### Calculated density, minimum direct gap and mean nearest-neighbour distance for crystals that contain gallium

Here are 11 crystals that contain gallium. The columns show density, minimum direct gap and mean nearest-neighbour distance. These are calculated values. The method is PBE+D3(BJ), and the program is CP2K 2026.2.

```
crystal	structure	density (g/cm³)	minimum direct gap (eV)	mean nearest-neighbour distance (Å)
GaAlN2	R3m	4.689	2.65	1.9069
GaAlSb2	P3m1	4.837	0.20	2.6639
GaInS2	R3m	4.344	0.91	2.4454
Al2GaN3	Imm2	4.239	3.27	1.8996
GaCu2BSe4	I-4	5.600	0.86	2.2122
Ga2O3	C2/m	5.711	1.99	1.8877
GaCuTeS	I2_12_12_1	5.352	0.24	2.3895
Al3GaSbAs3	Ima2	4.223	0.51	2.4842
AlGaIn2O6	Cm	6.047	1.68	1.9429
AlGa3P4	R3m	3.674	1.75	2.3603
Ga3InP4	R3m	4.287	0.97	2.3820
```

Among these crystals, GaAlSb2 has the largest mean nearest-neighbour distance. Ga2O3 has the smallest one. The mean nearest-neighbour distance tends to go against the minimum direct gap. Crystals whose minimum direct gap is larger mostly have a mean nearest-neighbour distance that is smaller. Ga3InP4 and GaCu2BSe4 break this trend. Ga3InP4 has the larger minimum direct gap of the two, 0.97 eV against 0.86 eV. Yet its mean nearest-neighbour distance is larger: 2.3820 Å against 2.2122 Å.